For this table we took 17 films that contain oxygen and ran PBE calculations in Quantum ESPRESSO 7.5 to get their work function and net spin moment per atom.

| crystal | crystal structure | film | work function (eV) | net moment per atom (μB) |
|---|---|---|---|---|
| TiNbO4(100) | I-4m2 | 7.8 Å | 3.818 | 0.00 |
| Cu3SO2(101) | – | 8 Å, S at the surface | 5.320 | 0.05 |
| LiLaVO4(100) | P4/nmm | 3.8 Å | 2.617 | 0.14 |
| TiVO4(010) | Pmn2_1 | 11.1 Å | 4.911 | 0.16 |
| LiNiO2(100) | C2/m | 7.2 Å | 6.494 | 0.25 |
| Zn3NiO4(10-10) | – | 11 Å, Ni at the surface | 5.370 | 0.25 |
| V2SO3(100) | – | 9 Å, S at the surface | 5.893 | 0.33 |
| VO2(100) | rutile | 6.9 Å | 5.786 | 0.33 |
| TiCrO4(010) | Cmmm | 6.5 Å | 6.022 | 0.33 |
| NbVO4(100) | P-42_1m | 4.7 Å | 5.164 | 0.33 |
| Sr2FeO4(001) | – | 12 Å, Sr at the surface | 2.472 | 0.49 |
| CrO2(100) | P4_2/mnm | 4.4 Å | 5.849 | 0.67 |
| V3Mn3S2O10(100) | – | 10 Å, S at the surface | 5.899 | 0.67 |
| NaFeO2(11-20) | R-3m | 6.1 Å | 2.184 | 0.75 |
| TiFe2O5(001) | Cmcm | 5.1 Å | 5.488 | 0.88 |
| NiO(001) | – | 8 Å, Ni at the surface | 4.461 | 0.88 |
| Mn3Cu2O5(001) | – | 11 Å, Cu at the surface | 4.459 | 1.32 |

The largest net spin moment per atom in the table belonged to Mn3Cu2O5(001) (1.32 μB), and the smallest net spin moment per atom belonged to TiNbO4(100) (0.00 μB). Here work function did not follow net spin moment per atom in either direction in any clear way.